The table below lists the substitution energy and gap between filled and empty levels of 10 point defects in crystals that contain oxygen, all calculated with r2SCAN in GPAW.

```
crystal    crystal structure                      defect  substitution energy (eV)  gap between filled and empty levels (eV)
ZrGe3O8                 Immm  Nb-doped, cell of 24 atoms                      −2.9                                       0.0
YNbO4                   C2/c  Ta-doped, cell of 24 atoms                      −0.4                                       4.1
MgZn3O4                 P3m1   Y-doped, cell of 32 atoms                      −0.3                                       0.0
MnGeO3                   R-3   B-doped, cell of 40 atoms                       0.1                                       0.0
Ba2ZrHfO6             P4/mmm  Sr-doped, cell of 30 atoms                       0.2                                       3.9
KReO4                 I4_1/a  Cs-doped, cell of 24 atoms                       0.2                                       4.4
ZrHfTi2O8                 P2  Nb-doped, cell of 24 atoms                       1.8                                       0.0
SiGe3O8                   C2  In-doped, cell of 24 atoms                       3.4                                       0.1
SrCaTi2O6              I-42m  Pb-doped, cell of 40 atoms                       4.7                                       2.5
MgZnGeO4                Imma  Au-doped, cell of 28 atoms                       5.4                                       0.0
```

The mean gap between filled and empty levels is 0.0 eV for the 4 crystals that contain germanium and 2.5 eV for all other crystals in the table. The substitution energy and the gap between filled and empty levels show no obvious trend against each other in this set. The defects are neutral, and their energies are for atoms exchanged with the pure elements.